## Crystals of space group P-3m1: band gap and effective electron mass

For 6 crystals of space group P-3m1, we calculated band gap and effective electron mass with WC, using FLEUR. The results are given in the following table. Before these calculations, all structures were relaxed with PBEsol. Only the mean atomic mass is not a calculated quantity here. It is fixed by the formula.

| crystal | band gap (eV) | mean atomic mass (u) | electron mass (mₑ) |
|---|---|---|---|
| GaInCu2O4 | 0.448 | 47.0 | 0.5 |
| Mg2ZnO3 | 3.079 | 27.0 | 0.3 |
| Mg3Te2S | 0.460 | 60.0 | 0.3 |
| GaIn2Cu3O6 | 0.384 | 48.8 | 0.5 |
| Li2InRhO4 | 0.385 | 37.0 | 0.6 |
| Sc2GaN3 | 0.729 | 33.6 | 0.4 |

If the table is split into the 3 crystals that contain indium and the remainder, the mean effective electron mass is 0.5 mₑ in the first group and 0.3 mₑ in the second. When the crystals are compared pairwise, the one with the larger band gap mostly has the smaller effective electron mass. An exception is found in Li2InRhO4 and GaIn2Cu3O6. The band gap is 0.385 eV for Li2InRhO4 and 0.384 eV for GaIn2Cu3O6, so Li2InRhO4 has the larger band gap, while its effective electron mass, 0.6 mₑ, is larger than that of GaIn2Cu3O6, 0.5 mₑ.